Calculated values of the maximum zone-centre phonon frequency without LO shift, Debye temperature and formation energy are given below for 19 crystals of space group R3m. They were obtained with r2SCAN, using the unnamed plane-wave code.

```
crystal    max. phonon at Γ, no LO shift (cm⁻¹)  elastic Debye temperature (K)  formation energy (eV/atom)
WMoC                                     654.00                         467.09                      -0.053
TiVMoC2                                  683.13                         696.53                      -0.596
Be3CdSeS3                                623.15                         429.27                      -0.939
AlIn3Sb3P                                349.42                         241.59                      -0.260
TaNbMoC2                                 626.24                         537.48                      -0.528
Si3Ge                                    499.92                         550.01                       0.008
GaInAs2                                  248.25                         287.06                      -0.392
NbVCS                                    651.51                         541.19                      -0.862
TaVMoC2                                  666.77                         554.58                      -0.472
ZrNbMoC2                                 620.96                         577.38                      -0.607
GaIn3SbP3                                312.71                         290.44                      -0.304
Cd2TeSe                                  172.94                         170.03                      -0.646
ZrVWC2                                   665.39                         556.64                      -0.468
K4CdAsP                                  335.06                         184.76                      -0.513
TaSiC2                                   730.17                         525.79                      -0.018
ZnCdO2                                   577.01                         272.80                      -1.344
MgAlInO4                                 723.97                         578.18                      -2.667
MgGaInO4                                 669.00                         510.59                      -2.252
TaVWC2                                   681.85                         513.65                      -0.449
```

The maximum zone-centre phonon frequency without LO shift and the Debye temperature are broadly related in the same sense, a higher maximum zone-centre phonon frequency without LO shift usually going with a higher Debye temperature. An exception is provided by MgGaInO4 and ZrNbMoC2. The maximum zone-centre phonon frequency without LO shift is higher for MgGaInO4, at 669.00 cm⁻¹ compared with 620.96 cm⁻¹, yet the Debye temperature of MgGaInO4 is lower, at 510.59 K compared with 577.38 K. Averaged over the 3 crystals that contain phosphorus, the Debye temperature amounts to 238.93 K. For the rest of the table the corresponding mean is 485.52 K. Among the crystals listed, TiVMoC2 has the highest Debye temperature, at 696.53 K, whereas the lowest Debye temperature, 170.03 K, belongs to Cd2TeSe.